Table of formation energy, density and mean nearest-neighbour distance for crystals that contain bromine

This section reports the formation energy, density and mean nearest-neighbour distance of 8 crystals that contain bromine. The values were calculated with GPAW, using PBEsol. Unlike the other columns, the mean atomic mass is obtained directly from the composition.

| crystal | structure | formation energy (eV/atom) | density (g/cm³) | mean atomic mass (u) | mean nearest-neighbour distance (Å) |
|---|---|---|---|---|---|
| Cu5AuBr6 | P3m1 | -0.26 | 5.989 | 83 | 2.422 |
| Cs2SnPbBr4Cl2 | I4/mmm | -1.43 | 4.337 | 98 | 3.059 |
| Fe2PBr | R-3m | -0.17 | 6.335 | 56 | 2.330 |
| Tl2SnPbIBr5 | Pmmm | -0.79 | 5.320 | 126 | 3.089 |
| K2Cu2Br3Cl3 | Cm | -1.06 | 3.691 | 55 | 2.518 |
| CsKGe2Br6 | Pm | -1.21 | 3.832 | 80 | 2.697 |
| K2SnPbIBr5 | Pmmm | -1.23 | 3.838 | 93 | 3.112 |
| CsGeI2Br | Pmm2 | -1.12 | 4.658 | 108 | 2.974 |

The densities range from 3.691 g/cm³ for K2Cu2Br3Cl3 to 6.335 g/cm³ for Fe2PBr. When the crystals are compared in pairs, the one with the higher formation energy usually also has the higher density. This does not hold for K2Cu2Br3Cl3 compared with Cs2SnPbBr4Cl2. With a higher formation energy, -1.06 eV/atom versus -1.43 eV/atom, K2Cu2Br3Cl3 nonetheless has a lower density, 3.691 g/cm³ versus 4.337 g/cm³. Averaged over the 3 crystals that contain potassium, the density is 3.787 g/cm³. For the remaining crystals the mean is 5.328 g/cm³.